Calculations with GPAW at the PBEsol+D3 level yielded the density, mean nearest-neighbour distance and minimum direct gap reported below for 6 crystals that contain indium.

```json
[
  {"crystal": "InN (rock salt)", "density (g/cm³)": 8.7, "mean nearest-neighbour distance (Å)": 2.309, "minimum direct gap (eV)": 1.07},
  {"crystal": "InSe (R3m)", "density (g/cm³)": 5.8, "mean nearest-neighbour distance (Å)": 2.627, "minimum direct gap (eV)": 0.29},
  {"crystal": "GaInSe2 (R3m)", "density (g/cm³)": 5.6, "mean nearest-neighbour distance (Å)": 2.541, "minimum direct gap (eV)": 0.31},
  {"crystal": "In2AsP (P3m1)", "density (g/cm³)": 5.3, "mean nearest-neighbour distance (Å)": 2.558, "minimum direct gap (eV)": 0.16},
  {"crystal": "AlIn2Sb2P (I-4m2)", "density (g/cm³)": 5.1, "mean nearest-neighbour distance (Å)": 2.607, "minimum direct gap (eV)": 0.33},
  {"crystal": "GaIn2P3 (I-4m2)", "density (g/cm³)": 4.7, "mean nearest-neighbour distance (Å)": 2.453, "minimum direct gap (eV)": 0.86}
]
```

The mean nearest-neighbour distance is largest for InSe (2.627 Å) and smallest for InN (2.309 Å). The minimum direct gap tends to decrease as the mean nearest-neighbour distance increases, so that crystals whose mean nearest-neighbour distance is larger mostly show a smaller minimum direct gap. For InSe and In2AsP the tendency does not hold. With 2.627 Å, the mean nearest-neighbour distance of InSe is larger than the 2.558 Å of In2AsP, yet its minimum direct gap, 0.29 eV, is larger than 0.16 eV.